For 11 crystals of space group P4/mmm, the table gives the net spin moments per atom as obtained from r2SCAN calculations carried out with VASP. The atomic positions and cell shapes had already been relaxed with PBE before the present calculations. The column with the mean atomic mass is taken from the formula of each crystal rather than computed.

```
crystal	net moment per atom (μB)	mean atomic mass (u)
LiScFe2O4	0.837	28.4
Sr2NbFeO6	0.474	42.0
MnCd3O4	0.000	57.0
Ba2TaRuO6	0.111	65.3
Fe8Co7Pt	2.322	65.9
Fe5Co3Pt2	2.164	84.6
Ni9PdPt2	0.696	85.4
Mn2InAu	0.000	105.4
FePt	0.000	125.5
MnFe2Pt9	1.183	160.2
YCoPb5	0.176	169.1
```

With 84.6 u and 85.4 u, Fe5Co3Pt2 and Ni9PdPt2 are close in mean atomic mass, yet their net spin moment per atom is 2.164 μB and 0.696 μB respectively. For these crystals, the mean atomic mass and the net spin moment per atom appear to be unrelated.